We calculated the formation energy, volume per atom and lattice parameter c of 12 crystals of space group P6_3 that contain sulfur with PBE+U in VASP. The results are collected in the table. Mean atomic masses are obtained from the chemical formula, not from the calculations.

| crystal | formation energy (eV/atom) | volume per atom (Å³) | c (Å) | mean atomic mass (u) |
|---|---|---|---|---|
| Gd3CuSnS7 | -1.70 | 22.1 | 6.29 | 73 |
| Gd3AlCdS7 | -1.86 | 22.0 | 6.30 | 70 |
| Gd3CuGeS7 | -1.72 | 21.1 | 5.85 | 69 |
| Gd3ZnGaS7 | -1.81 | 21.9 | 6.26 | 69 |
| Gd3GaFeS7 | -1.75 | 20.7 | 6.24 | 68 |
| Gd3MnGaS7 | -1.82 | 21.4 | 6.17 | 68 |
| NaGd3GeS7 | -1.79 | 21.5 | 5.88 | 66 |
| Gd3ZnAlS7 | -1.90 | 21.8 | 6.25 | 66 |
| Gd3MnAlS7 | -1.91 | 21.3 | 6.16 | 65 |
| LiGd3GeS7 | -1.85 | 21.0 | 5.89 | 65 |
| Gd3CrBeS7 | -1.87 | 20.5 | 6.04 | 63 |
| Gd3MgAlS7 | -2.04 | 21.6 | 6.20 | 62 |

In general, the volume per atom is larger where the lattice parameter c is larger. The tendency fails for Gd3GaFeS7 and NaGd3GeS7. Although Gd3GaFeS7 has the larger lattice parameter c, 6.24 Å against 5.88 Å, its volume per atom of 20.7 Å³ is smaller than the 21.5 Å³ of NaGd3GeS7. Some of these crystals exist only on paper, and calculations of this kind do not show which of them can be made.